Results for films with (11-20) faces: electron affinity, mean nearest-neighbour distance, ionisation energy and minimum direct gap

Here we collect 6 films with (11-20) faces and their electron affinity, mean nearest-neighbour distance, ionisation energy and minimum direct gap. Every value was calculated with vdW-DF-C09, using SIESTA.

```
crystal              crystal structure                     film  electron affinity (eV)  mean nearest-neighbour distance (Å)  ionisation energy (eV)  minimum direct gap (eV)
LiGaTe2(11-20)                       –  11 Å, Te at the surface                    4.43                                 2.60                   5.064                      0.6
Li5Ga5Te8Se2(11-20)                  –  11 Å, Se at the surface                    4.40                                 2.54                   5.114                      0.7
Li5Ga5Te8S2(11-20)                   –   11 Å, S at the surface                    4.32                                 2.48                   5.089                      0.8
AlN(11-20)                    wurtzite                    7.8 Å                    3.07                                 1.86                   5.769                      2.7
YTlS2(11-20)                      R-3m                    4.0 Å                    2.78                                 2.70                   5.291                      2.5
Tl2BrCl(11-20)                    R-3m                    4.5 Å                    2.01                                 2.99                   5.763                      3.8
```

In terms of minimum direct gap, LiGaTe2(11-20) sits at the low end with 0.6 eV and Tl2BrCl(11-20) at the high end with 3.8 eV. On the whole, the minimum direct gap and the electron affinity move in opposite directions: a larger minimum direct gap tends to come with a smaller electron affinity. The trend breaks for AlN(11-20) and YTlS2(11-20). AlN(11-20) has a minimum direct gap of 2.7 eV and YTlS2(11-20) one of 2.5 eV, yet the electron affinity is 3.07 eV for AlN(11-20) and 2.78 eV for YTlS2(11-20), so larger for AlN(11-20).